None of the values below were measured. The gap between filled and empty levels and maximum atomic spin moment of these 6 point defects in crystals that contain selenium were calculated with PBEsol in VASP 6.6.1.

| crystal | crystal structure | defect | gap between filled and empty levels (eV) | max. spin moment of an atom (μB) |
|---|---|---|---|---|
| MnBi2Se4 | C2/m | Mn-on-Bi antisite (6-fold site), cell of 28 atoms | 0.000 | 4.157 |
| CdSeO3 | Pnma | 8.33% N | 0.449 | 0.449 |
| Na2SeO4 | Fddd | Na-on-Se antisite, cell of 28 atoms | 0.000 | 0.930 |
| Mg2ZnSe2S | Cmc2_1 | As-doped, cell of 48 atoms | 0.339 | 0.283 |
| SiSnSe2S2 | C2 | 10% Cl | 0.149 | 0.239 |
| Cr2CdSe4 | spinel | Fe-doped, cell of 28 atoms | 0.000 | 3.109 |

As a rule, the maximum atomic spin moment falls as the gap between filled and empty levels rises in this table. CdSeO3 with 8.33% N and SiSnSe2S2 with 10% Cl go against this tendency. CdSeO3 with 8.33% N has the larger gap between filled and empty levels (0.449 eV against 0.149 eV), yet its maximum atomic spin moment is larger than that of SiSnSe2S2 with 10% Cl: 0.449 μB compared with 0.239 μB.